Films that contain nickel: work function and net spin moment per atom

The work function and net spin moment per atom were calculated for 15 films that contain nickel. The method is PBEsol. The program is Quantum ESPRESSO.

\begin{tabular}{lrrrr}
\hline
crystal & crystal structure & film & work function (eV) & net moment per atom (μB) \\
\hline
ZrCoNiSi2(100) & I-4m2 & 7.4 Å & 4.45 & 0.00 \\
Mn4Ni4N(111) & – & 8 Å, Ni at the surface & 5.19 & 0.05 \\
FeNiPt(11-20) & P3m1 & 4.0 Å & 4.84 & 1.38 \\
Fe2NiCu3(010) & – & 11 Å, Fe at the surface & 4.76 & 1.03 \\
FeNi(10-10) & R-3m & 5.0 Å & 4.68 & 1.80 \\
Co2Ni(110) & I4/mmm & 3.4 Å & 4.82 & 1.45 \\
CoNiPt(11-20) & P3m1 & 6.5 Å & 4.85 & 1.04 \\
Ni3PdPt2(100) & – & 8 Å, Pt at the surface & 5.51 & 0.49 \\
Mn2Co3Ni3(111) & – & 8 Å, Co at the surface & 5.11 & 1.68 \\
NiPt2(0001) & CdI2 type & 19.4 Å & 5.53 & 0.50 \\
NiPt(11-20) & R-3m & 5.4 Å & 5.11 & 0.60 \\
CoNi2CuIr(001) & – & 12 Å, Ir at the surface & 5.47 & 0.55 \\
Mn2CoNi(110) & P4/mmm & 6.1 Å & 4.74 & 2.08 \\
NiCu(11-20) & WC type & 8.6 Å & 4.66 & 0.19 \\
Fe3Co2Ni5B10(010) & – & 7 Å, Co at the surface & 5.05 & 0.16 \\
\hline
\end{tabular}

The net spin moment per atom and the work function show no clear relation in this table. The work function is largest for NiPt2(0001) (5.53 eV) and smallest for ZrCoNiSi2(100) (4.45 eV).